Density of states near the Fermi level and work function of films that contain tantalum

Here are 9 films that contain tantalum with their density of states near the Fermi level and work function. The values come from PBEsol calculations run in GPAW. The geometries used here were relaxed with PBE first.

```
crystal              crystal structure                     film  DOS within 0.2 eV of the Fermi level (states/eV per atom)  work function (eV)
TiTaC2(110)                     P4/mmm                   11.0 Å                                                       0.31                3.81
TaC(11-20)                    P6_3/mmc                    3.7 Å                                                       0.60                3.94
TiTaSi2(010)                         –   8 Å, Ta at the surface                                                       0.67                4.04
TaCo3Ir3Si3Ge2(100)                  –  14 Å, Ta at the surface                                                       0.45                4.19
TaAl(10-10)                       R-3m                    6.8 Å                                                       0.84                4.24
TaN(11-20)                           –   9 Å, Ta at the surface                                                       0.53                4.49
TaNbAsP(010)                      Imm2                    5.1 Å                                                       0.98                4.52
TiTaSi4(010)                      Amm2                    7.1 Å                                                       0.48                4.73
TaMoO4(001)                     P2_1/c                    7.4 Å                                                       0.33                5.21
```

Of all the crystals here, TiTaC2(110) has the smallest work function, 3.81 eV, and TaMoO4(001) the largest, 5.21 eV. Within this table, knowing the density of states near the Fermi level doesn't help much in guessing the work function.